For 15 crystals of space group R3m that contain arsenic, the mean nearest-neighbour distance and elastic constant C33 were calculated with PET-OMat-S+D3(BJ) in UPET, and the table gathers the results. The mean atomic mass column is read off the formula, not computed in the runs.

```
crystal	mean nearest-neighbour distance (Å)	mean atomic mass (u)	C33 (GPa)
Al4AsP3	2.37	34.5	163.6
Al5As2P3	2.38	37.8	160.3
Mg2AsCl	2.53	39.7	25.0
Al4GaAs5	2.45	55.2	141.8
Al7Sb3As4	2.51	61.0	125.1
Mg2AsI	2.60	62.6	33.0
In4AsP2N	2.43	76.3	135.9
Ga4In3As7	2.50	82.0	118.7
Ga7Sb3As4	2.51	82.4	116.2
In2AsP	2.58	83.9	110.0
GeSnAs2	2.60	85.3	30.9
SiPbAs2	2.46	96.3	41.6
SbAsTe2S	2.84	96.8	49.0
CdHgAsBr	2.65	117.0	49.4
BiAsTe2Se	2.92	123.6	52.6
```

A larger mean nearest-neighbour distance generally goes with a lower elastic constant C33 here, although individual crystals may not follow it. BiAsTe2Se and Mg2AsCl do not fit the pattern. The mean nearest-neighbour distance of BiAsTe2Se, 2.92 Å, is larger than that of Mg2AsCl, 2.53 Å, but its elastic constant C33 is higher: 52.6 GPa versus 25.0 GPa. With mean nearest-neighbour distances of 2.58 Å and 2.60 Å, In2AsP and GeSnAs2 are almost level in mean nearest-neighbour distance, but not in elastic constant C33, where they reach 110.0 GPa and 30.9 GPa. Mg2AsCl has the lowest elastic constant C33 in the set, 25.0 GPa, while that of Al4AsP3 is the highest, at 163.6 GPa. Those that contain aluminium, 4 in all, reach a mean elastic constant C33 of 147.7 GPa, while the remaining crystals average 69.3 GPa.